# Calculated mean nearest-neighbour distance, minimum optical phonon frequency, density and maximum zone-centre phonon frequency without LO shift for crystals that contain tin

Here we have 14 crystals that contain tin, and the table gives their mean nearest-neighbour distance, minimum optical phonon frequency, density and maximum zone-centre phonon frequency without LO shift as we calculate them with PET-OMAD-S in UPET.

| crystal | structure | mean nearest-neighbour distance (Å) | min. optical phonon at Γ (cm⁻¹) | density (g/cm³) | max. phonon at Γ, no LO shift (cm⁻¹) |
|---|---|---|---|---|---|
| Na2Mg5Sn3 | I4/mmm | 2.977 | 47 | 3.4 | 260.35 |
| Sn4TeSeS2 | Cmmm | 2.942 | -89 | 5.9 | 173.51 |
| Li2InSn | Heusler | 2.910 | 82 | 5.4 | 294.94 |
| PbSnS2 | P4/nmm | 2.868 | -40 | 6.6 | 201.85 |
| AuPdSn2 | P-3m1 | 2.744 | 77 | 10.8 | 191.84 |
| Ta6SnPb | Pm-3 | 2.700 | 66 | 15.9 | 205.45 |
| InCuAu2Sn | P3m1 | 2.699 | 51 | 11.8 | 167.77 |
| Rb2SnCl6 | Fm-3m | 2.696 | 23 | 3.2 | 299.88 |
| CuAuPdSn2 | P3m1 | 2.633 | 24 | 10.8 | 213.60 |
| Cu2AuSn | Ama2 | 2.611 | 50 | 11.7 | 195.45 |
| SrTi2SnS6 | P4/mmm | 2.540 | -142 | 4.0 | 402.13 |
| HfGeSn2As4 | Cm | 2.504 | -54 | 5.8 | 273.06 |
| Y3Sn6N11 | P4bm | 2.083 | -233 | 5.9 | 861.75 |
| Si2GeSnO8 | P3 | 1.656 | -69 | 2.9 | 1164.26 |

- If we compare any two crystals, the one with the higher density most often has the lower maximum zone-centre phonon frequency without LO shift.
- One exception shows up with Y3Sn6N11 and Na2Mg5Sn3: Y3Sn6N11 has the higher density (5.9 g/cm³ against 3.4 g/cm³), and still its maximum zone-centre phonon frequency without LO shift is higher, 861.75 cm⁻¹ against 260.35 cm⁻¹.
- Another pair that doesn't fit is Ta6SnPb and Sn4TeSeS2. If you put their numbers side by side, the density is 15.9 g/cm³ for Ta6SnPb and 5.9 g/cm³ for Sn4TeSeS2, so Ta6SnPb has the higher density. The maximum zone-centre phonon frequency without LO shift, though, is 205.45 cm⁻¹ for Ta6SnPb and 173.51 cm⁻¹ for Sn4TeSeS2, which makes it higher for Ta6SnPb.

Check the signs in the phonon table. A negative entry means the frequency is imaginary, and with an imaginary frequency the structure cannot stay stable in this form.